This table gives density, mean nearest-neighbour distance and density of states near the Fermi level for 16 crystals of space group Pmmm. Calculations done in CP2K 2026.2 at the LDA level. Mean atomic mass here is a formula value, not an output of the runs.

```
crystal      density (g/cm³)  mean nearest-neighbour distance (Å)  mean atomic mass (u)  DOS within 0.2 eV of the Fermi level (states/eV per atom)
AlIn3Sb4                6.92                                3.029                107.31                                                        0.5
ZnGeB4                  5.44                                1.977                 30.21                                                        0.2
Sn3Sb                   7.27                                3.010                119.47                                                        0.5
ZnGaCu                  7.25                                2.457                 66.22                                                        0.3
Sn2INF4                 4.28                                2.177                 56.79                                                        0.7
Pb3Sb                  10.91                                3.383                185.84                                                        0.5
Cr3GaB4                 6.71                                1.930                 33.62                                                        0.6
CsKCa2Sb2               3.24                                3.266                 82.61                                                        0.3
Mg2Co3Ni3C2             6.88                                2.004                 42.55                                                        0.5
CsKCa2P2                2.58                                3.027                 52.35                                                        0.3
Ti2SiGe                 5.62                                2.585                 49.11                                                        0.6
Sn2BrNF4                4.11                                2.123                 50.92                                                        0.7
AlIn3P4                 5.28                                2.667                 61.92                                                        0.3
Zn2GaInNi4              9.41                                2.467                 68.76                                                        0.5
AlGaCu                  5.73                                2.468                 53.42                                                        0.3
CsKCa2As2               3.11                                3.088                 67.00                                                        0.3
```

Sorting by mean atomic mass roughly sorts by mean nearest-neighbour distance too. A higher mean atomic mass mostly goes with a larger mean nearest-neighbour distance. Not all pairs follow. For Zn2GaInNi4, mean atomic mass is 68.76 u and mean nearest-neighbour distance is 2.467 Å. For CsKCa2P2, mean atomic mass is 52.35 u and mean nearest-neighbour distance is 3.027 Å. So the higher mean atomic mass comes with the smaller mean nearest-neighbour distance here. Mean atomic mass is almost equal for ZnGaCu and CsKCa2As2, at 66.22 u and 67.00 u. But mean nearest-neighbour distance is 2.457 Å for ZnGaCu and 3.088 Å for CsKCa2As2.

Measured volumes are usually slightly larger than those from LDA. The LDA densities are therefore slightly too high. The calculations say nothing about whether each crystal can be made. Some of them exist only on paper.